Crystals that contain aluminium: calculated Young's modulus and mean nearest-neighbour distance

We compute the Young's modulus and mean nearest-neighbour distance of 10 crystals that contain aluminium with SevenNet-l3i5+D3(BJ), using SevenNet 0.13.0, and collect the results in the table below. Unlike the other columns, the mean atomic mass is not a calculated result. It follows from the formula alone.

| crystal | structure | Young's modulus (GPa) | mean nearest-neighbour distance (Å) | mean atomic mass (u) |
|---|---|---|---|---|
| ScAl2GaN4 | P4mm | 346.6 | 2.0009 | 28.08 |
| Al3In3Se4S2 | Cm | 28.3 | 2.4846 | 67.12 |
| AlGaIn2S6 | R3 | 58.6 | 2.4240 | 51.87 |
| AlGa2In3Se4S2 | Cm | 31.0 | 2.4874 | 74.24 |
| AlIn2P3 | P3m1 | 85.6 | 2.4474 | 58.26 |
| AlGa2InO6 | P-3m1 | 184.0 | 1.9699 | 37.72 |
| Al2Ga6TeSe7 | P3m1 | 32.9 | 2.4792 | 72.04 |
| Al5SbAs2P2 | Imm2 | 80.8 | 2.4304 | 46.85 |
| AlGaAg2S4 | Aem2 | 38.5 | 2.2969 | 55.09 |
| La4Lu2ScAlO12 | Cm | 140.3 | 2.1265 | 58.48 |

ScAl2GaN4 has the highest Young's modulus in the table (346.6 GPa), and Al3In3Se4S2 has the lowest Young's modulus (28.3 GPa). The mean nearest-neighbour distance and the Young's modulus run in opposite directions: where the mean nearest-neighbour distance is larger, the Young's modulus is usually lower. AlIn2P3 and AlGaAg2S4 illustrate a departure: the mean nearest-neighbour distance is 2.4474 Å for AlIn2P3 and 2.2969 Å for AlGaAg2S4, but the Young's modulus of AlIn2P3 (85.6 GPa) is higher than that of AlGaAg2S4 (38.5 GPa). We split the table into the 4 crystals that contain sulfur and the others. Their mean Young's modulus is 39.1 GPa and 145.0 GPa, respectively.